For each of 18 crystals of space group Cm, the density, bulk modulus and Young's modulus were calculated using PET-MAD-S 1.6 as implemented in UPET, and the results are collected in the following table.

| crystal | density (g/cm³) | bulk modulus (GPa) | Young's modulus (GPa) |
|---|---|---|---|
| Nb3AsP2 | 6.971 | 164 | 244 |
| Zr2HfTiSi8 | 5.488 | 126 | 223 |
| Al6As3P2N | 3.261 | 82 | 121 |
| Al2GaCd3Sb3Te3 | 5.218 | 43 | 53 |
| TaNbC2 | 11.028 | 233 | 332 |
| Ga4InP5 | 4.290 | 75 | 113 |
| Mg2Zn2TeSe3 | 4.337 | 50 | 55 |
| ZrHf3Si4C8 | 6.827 | 175 | 159 |
| AlGa4In2AuSb8 | 5.810 | 50 | 56 |
| Al5Ga3As4P4 | 3.607 | 72 | 106 |
| Al3In2Sb2P3 | 4.147 | 61 | 80 |
| Sr2Pb2Bi2AsCl3 | 6.182 | 29 | 28 |
| Si3Ge5C2 | 4.619 | 106 | 172 |
| YAl3In4N8 | 5.617 | 155 | 173 |
| Si7Ge3Sn3C | 4.261 | 75 | 116 |
| B8PN7 | 3.429 | 327 | 721 |
| MgZnO2 | 4.283 | 132 | 122 |
| Al3Ga2AsP4 | 3.338 | 76 | 116 |

The bulk modulus and the Young's modulus are positively correlated in this set, in that a higher bulk modulus usually goes together with a higher Young's modulus. ZrHf3Si4C8 and Zr2HfTiSi8 depart from this trend: ZrHf3Si4C8 has the higher bulk modulus (175 GPa against 126 GPa), yet its Young's modulus is lower (159 GPa against 223 GPa).

The mean Young's modulus is 338 GPa for the 3 crystals that contain nitrogen and 132 GPa for those that do not. The values of Young's modulus span the interval between 28 GPa, for Sr2Pb2Bi2AsCl3, and 721 GPa, for B8PN7.